**Estimated Vickers hardness, volume per atom and Poisson's ratio for a set of crystals that contain indium**

We calculate the estimated Vickers hardness, volume per atom and Poisson's ratio of 11 crystals that contain indium with PET-OMat-S, using UPET, and collect the values in the table below.

| crystal | estimated Vickers hardness (GPa) | volume per atom (Å³) | Poisson's ratio |
|---|---|---|---|
| Al2GaInSb4 (P-42m) | 3.8 | 31.68 | 0.267 |
| Al3In5Sb6AsP (Pm) | 3.5 | 31.68 | 0.277 |
| In4SbAs2P (P-42m) | 3.7 | 30.50 | 0.276 |
| In4As3P (P3m1) | 4.0 | 28.85 | 0.275 |
| Ga2In2SbAs3 (Pm) | 4.2 | 28.20 | 0.263 |
| AlInB2Sb4 (Cm) | 4.3 | 25.34 | 0.277 |
| AlGa3In4As4P4 (P1) | 5.2 | 24.98 | 0.261 |
| GaIn2P3 (I-4m2) | 5.4 | 24.49 | 0.262 |
| Ga3In4AsP6 (R3m) | 5.2 | 24.47 | 0.263 |
| InBSbP (R3m) | 6.3 | 22.29 | 0.244 |
| AlIn4P2N3 (R3m) | 4.8 | 18.55 | 0.338 |

The Poisson's ratio ranges from 0.244 for InBSbP to 0.338 for AlIn4P2N3. Crystals with a higher estimated Vickers hardness tend to have a lower Poisson's ratio, though the relation is not strict. An exception is AlIn4P2N3: its estimated Vickers hardness of 4.8 GPa is higher than that of Al2GaInSb4 (3.8 GPa), while its Poisson's ratio of 0.338 is higher than that of Al2GaInSb4 (0.267).